## Crystals that contain tin: bulk modulus, density and longitudinal speed of sound

Each of the 12 crystals that contain tin in the table was calculated with LDA using CP2K, and the columns give their bulk modulus, density and longitudinal speed of sound.

| crystal | structure | bulk modulus (GPa) | density (g/cm³) | longitudinal speed of sound (km/s) |
|---|---|---|---|---|
| Si5GeSn2 | Amm2 | 77.4 | 4.10 | 6.0 |
| Sc6TlSnB2 | Fm-3m | 90.0 | 5.37 | 5.8 |
| GeSnSe2 | P4/mmm | 63.4 | 6.18 | 4.4 |
| Ge2SnS3 | Cm | 49.2 | 4.85 | 4.2 |
| GeSnS2 | Pm | 47.0 | 5.09 | 4.1 |
| SnPb3S4 | Pm-3m | 66.4 | 7.48 | 3.9 |
| SnPb3S4 | Cmmm | 65.3 | 7.48 | 3.9 |
| SnS | Pnma | 42.6 | 5.43 | 3.8 |
| SnPb3Se4 | Cmmm | 59.3 | 8.22 | 3.6 |
| SnPb3Te4 | Cmmm | 48.9 | 8.19 | 3.3 |
| LaSnPb2 | P4/mmm | 61.2 | 10.14 | 3.1 |
| GeSn2Te4 | C2/m | 40.2 | 6.52 | 3.1 |

Crystals with a higher longitudinal speed of sound tend to have a lower density, although the trend is not without exceptions. An exception is found in SnPb3Se4 and GeSn2Te4, where the crystal with the higher longitudinal speed of sound, SnPb3Se4 (3.6 km/s against 3.1 km/s), has the higher density, 8.22 g/cm³ against 6.52 g/cm³.

One more exception involves Sc6TlSnB2 and Ge2SnS3. If we compare the two, the longitudinal speed of sound of Sc6TlSnB2 is higher, 5.8 km/s against 4.2 km/s. Its density, however, is higher: 5.37 g/cm³ for Sc6TlSnB2 and 4.85 g/cm³ for Ge2SnS3. Only one element differs between the members of the series SnPb3S4 (Cmmm) 3.9 km/s, SnPb3Se4 3.6 km/s, SnPb3Te4 3.3 km/s, moving down a group, and the longitudinal speed of sound decreases throughout.